**Computed values of minimum optical phonon frequency and maximum zone-centre phonon frequency without LO shift across crystals that contain selenium**

This section reports calculated minimum optical phonon frequency and maximum zone-centre phonon frequency without LO shift for 11 crystals that contain selenium. All values were obtained with PET-OMat-S as implemented in UPET.

\begin{tabular}{lrrr}
\hline
crystal & structure & min. optical phonon at Γ (cm⁻¹) & max. phonon at Γ, no LO shift (cm⁻¹) \\
\hline
Y2SeO2 & P-3m1 & 131.85 & 442.67 \\
Cu6SeS5 & Cm & 17.98 & 425.81 \\
Sc4MnZnSe8 & F-43m & 65.34 & 289.77 \\
Ga2Au2Te3Se & Fmm2 & -42.28 & 269.30 \\
MgPb2Te2Se & I4/mmm & -131.76 & 257.52 \\
Zr4Se3S & Pm-3m & -168.47 & 212.83 \\
Ba3SiSe & P3m1 & 21.80 & 210.65 \\
SnPb2Se2S & Immm & -99.47 & 173.94 \\
Cd4SnSe5 & R-3m & -26.77 & 157.32 \\
CdSnTeSe & R3m & 55.72 & 144.40 \\
HgSnSe2 & R-3m & 39.96 & 122.66 \\
\hline
\end{tabular}

For the crystals listed, the minimum optical phonon frequency gives no reliable indication of the maximum zone-centre phonon frequency without LO shift. Averaged over the 3 crystals that contain sulfur, the minimum optical phonon frequency is −83.32 cm⁻¹. For the others, the average is 14.23 cm⁻¹. In the phonon table, a negative frequency denotes an imaginary frequency, which indicates that the structure is not stable in this form.